Here are 7 point defects in crystals that contain manganese. The columns show maximum atomic spin moment, substitution energy and distance to the site's neighbours. These are calculated values. The method is HSE06, and the program is the unnamed code.

| crystal | crystal structure | defect | max. spin moment of an atom (μB) | substitution energy (eV) | mean distance to neighbours (Å) |
|---|---|---|---|---|---|
| MnPt3 | Cu3Au type | Ni-doped, cell of 32 atoms | 4.346 | -0.106 | 2.735 |
| MnB2 | P6/mmm | Cd-doped, cell of 24 atoms | 3.894 | 3.896 | 2.469 |
| MnNiHO3 | Cmc2_1 | Au-doped, cell of 24 atoms | 3.451 | 5.061 | 2.146 |
| MnRu2Sb | Heusler | Fe-doped, cell of 32 atoms | 4.158 | -0.146 | 2.648 |
| MnGa2Se4 | I-4 | Cr-doped, cell of 35 atoms | 4.562 | 0.886 | 2.545 |
| MnPd | CsCl type | Fe-doped, cell of 32 atoms | 4.542 | 0.979 | 2.682 |
| MnFe2O4 | spinel | Pt-doped, cell of 28 atoms | 4.317 | 3.495 | 2.012 |

There is an inverse trend here. Where the distance to the site's neighbours is larger, the substitution energy is mostly lower. Not every pair fits. Ni-doped MnPt3 has the larger distance to the site's neighbours, 2.735 Å compared with 2.648 Å for Fe-doped MnRu2Sb. Its substitution energy, -0.106 eV, is higher than the -0.146 eV of Fe-doped MnRu2Sb.

Two conventions apply. The defects are neutral. Atoms are exchanged with the pure elements.